### Computed data for films with (001) faces: band gap, ionisation energy and electron affinity

Listed below are the band gap, ionisation energy and electron affinity of 10 films with (001) faces. All values were calculated with r2SCAN in GPAW. The calculations use structures previously relaxed with PBE.

| crystal | crystal structure | film | band gap (eV) | ionisation energy (eV) | electron affinity (eV) |
|---|---|---|---|---|---|
| NaBr(001) | rock salt | 9.1 Å | 5.02 | 6.73 | 1.7 |
| HfCdO3(001) | C2/m | 21.2 Å | 3.02 | 6.40 | 3.4 |
| KF(001) | rock salt | 13.6 Å | 5.97 | 6.35 | 0.4 |
| AgBr(001) | rock salt | 14.6 Å | 1.35 | 5.65 | 4.3 |
| Si(001) | diamond | 9.6 Å, H-capped | 1.55 | 5.27 | 3.7 |
| CdSe2(001) | Pa-3 | 13.5 Å | 1.00 | 5.24 | 4.2 |
| CaMgS2(001) | – | 10 Å, Ca at the surface | 3.10 | 4.79 | 1.7 |
| Ge(001) | diamond | 14.4 Å, H-capped | 0.87 | 4.74 | 3.9 |
| SnSe(001) | rock salt | 12.0 Å | 0.71 | 4.28 | 3.6 |
| Rb5H4Cl(001) | I4/mmm | 9.3 Å | 3.13 | 3.69 | 0.6 |

Among these crystals, KF(001) has the largest band gap, at 5.97 eV, and SnSe(001) the smallest band gap, at 0.71 eV. As a tendency, a smaller electron affinity is found together with a larger band gap. AgBr(001) runs against this tendency: its band gap is larger than that of SnSe(001) (1.35 eV vs. 0.71 eV), but its electron affinity is larger (4.3 eV vs. 3.6 eV).